# Table of Grüneisen parameter, elastic constant C44, electronic permittivity and transverse speed of sound for crystals of space group P3m1

For 9 crystals of space group P3m1, the Grüneisen parameter, elastic constant C44, electronic permittivity and transverse speed of sound were calculated with PBEsol, using VASP, and are collected in the following table.

```json
[
  {"crystal": "MgCd2S3", "Grüneisen parameter at 300 K": 0.40, "C44 (GPa)": 15.4, "electronic relative permittivity": 5.47, "transverse speed of sound (km/s)": 2.1},
  {"crystal": "GaAlP2", "Grüneisen parameter at 300 K": 0.54, "C44 (GPa)": 38.5, "electronic relative permittivity": 9.46, "transverse speed of sound (km/s)": 3.8},
  {"crystal": "MgZn2Te3", "Grüneisen parameter at 300 K": 0.65, "C44 (GPa)": 14.7, "electronic relative permittivity": 7.85, "transverse speed of sound (km/s)": 1.9},
  {"crystal": "MgZn2S3", "Grüneisen parameter at 300 K": 0.65, "C44 (GPa)": 21.0, "electronic relative permittivity": 5.37, "transverse speed of sound (km/s)": 2.8},
  {"crystal": "ScAl2N3", "Grüneisen parameter at 300 K": 0.68, "C44 (GPa)": 27.9, "electronic relative permittivity": 5.54, "transverse speed of sound (km/s)": 4.3},
  {"crystal": "ScGaN2", "Grüneisen parameter at 300 K": 0.70, "C44 (GPa)": 53.1, "electronic relative permittivity": 6.60, "transverse speed of sound (km/s)": 3.5},
  {"crystal": "GaAlN2", "Grüneisen parameter at 300 K": 0.79, "C44 (GPa)": 97.6, "electronic relative permittivity": 5.13, "transverse speed of sound (km/s)": 4.9},
  {"crystal": "ScAlInN3", "Grüneisen parameter at 300 K": 1.92, "C44 (GPa)": 112.4, "electronic relative permittivity": 8.22, "transverse speed of sound (km/s)": 4.6},
  {"crystal": "ScGaInN3", "Grüneisen parameter at 300 K": 2.14, "C44 (GPa)": 96.0, "electronic relative permittivity": 9.40, "transverse speed of sound (km/s)": 3.9}
]
```

Of all crystals listed, ScGaInN3 has the largest Grüneisen parameter, at 2.14, and MgCd2S3 the smallest, at 0.40. Where the Grüneisen parameter is larger, the elastic constant C44 is mostly higher too. Against this tendency, MgZn2Te3 has a larger Grüneisen parameter than GaAlP2 (0.65 against 0.54) and still a lower elastic constant C44 (14.7 GPa against 38.5 GPa). The mean Grüneisen parameter is 1.36 among the 4 crystals that contain scandium and 0.61 among the others.